The table lists Young's modulus and Debye temperature for 15 crystals of space group Pm, calculated with MACE-MPA-0 in MACE 0.3.16.

| crystal | Young's modulus (GPa) | elastic Debye temperature (K) |
|---|---|---|
| Ni4CuAg7Sn4 | 55.92 | 192.1 |
| AlIn5SbAs5 | 55.23 | 217.6 |
| Na10In2Se7S | 24.59 | 189.6 |
| VNi3Si4 | 155.87 | 465.3 |
| AlCd2Cu | 45.91 | 195.6 |
| TiMoCN | 309.55 | 636.0 |
| Mg3Zn5Se8 | 55.83 | 253.5 |
| NiCu2Sn | 117.77 | 305.1 |
| Al2Ga2SbN3 | 90.98 | 361.1 |
| TiPt7Si8 | 170.39 | 321.7 |
| HfTi2VO8 | 64.48 | 331.1 |
| Hf5GeN8 | 111.83 | 303.4 |
| MgMn2CdO4 | 68.97 | 326.2 |
| Mn3Cu2AuSn2 | 85.45 | 245.0 |
| Al3GaP2N2 | 126.05 | 516.0 |

On the whole, Young's modulus follows Debye temperature: the higher the Debye temperature, the higher the Young's modulus, with exceptions. One exception: the Debye temperature of HfTi2VO8 is higher than that of Hf5GeN8, 331.1 K against 303.4 K, yet its Young's modulus, 64.48 GPa, is lower than 111.83 GPa.

The same holds for Al2Ga2SbN3 and TiPt7Si8, with 361.1 K and 321.7 K for Debye temperature, and 90.98 GPa and 170.39 GPa for Young's modulus. So Al2Ga2SbN3 combines the higher Debye temperature with the lower Young's modulus. The 3 crystals that contain titanium have a mean Young's modulus of 181.47 GPa, the rest 82.87 GPa. The highest Young's modulus belongs to TiMoCN (309.55 GPa), the lowest Young's modulus to Na10In2Se7S (24.59 GPa).